### Results for crystals that contain zinc, density and volume per atom

For 18 crystals that contain zinc, density and volume per atom were computed with vdW-DF3-opt2, using Quantum ESPRESSO 7.5, and are collected below. Unlike the other columns, the mean atomic mass was not obtained from the calculations. It follows from the formula.

```
crystal	density (g/cm³)	volume per atom (Å³)	mean atomic mass (u)
ZnAlSbSe (R3m)	4.63	26.3	73.3
Zn2CdSe3 (Imm2)	5.38	24.7	80.0
Zn3Al3SbAs2Se3 (Cm)	4.52	24.0	65.5
Mg4ZnSnO6 (P-3m1)	4.96	10.5	31.4
Zn3Al3Sb2AsSe3 (Cm)	4.58	25.1	69.4
ZnS (zinc blende)	4.14	19.6	48.7
ZnTe (zinc blende)	5.61	28.6	96.5
Li2ZnSiSe2S2 (C2)	3.33	20.6	41.2
ZnSe (zinc blende)	5.25	22.8	72.2
Cu2ZnSnS4 (I-42m)	4.58	19.9	54.9
ZnAu2SiSe2S2 (C2)	6.65	22.1	88.7
ZnCu2SiSe2S2 (C2)	4.72	19.5	55.3
MgZnS2 (P-4m2)	3.03	21.1	38.5
Zn2CdO3 (Imm2)	6.04	13.3	48.5
ZnCuO2 (P4/mmm)	6.96	9.6	40.2
Mg4ZnCdO6 (P-3m1)	5.06	10.1	30.9
ZnAg2SiSe2S2 (C2)	4.95	22.3	66.4
ZnCdO2 (P4/mmm)	7.38	11.8	52.4
```

Looking down the density column, the values run from 3.03 g/cm³ for MgZnS2 to 7.38 g/cm³ for ZnCdO2. Across these crystals, volume per atom and density do not follow each other in any evident way.

Mean atomic mass over volume per atom is the density. In units of u and Å³, the conversion to g/cm³ is a factor of 1.6605. Those that contain oxygen, 5 in number, average a density of 6.08 g/cm³. For the other crystals the mean is 4.72 g/cm³.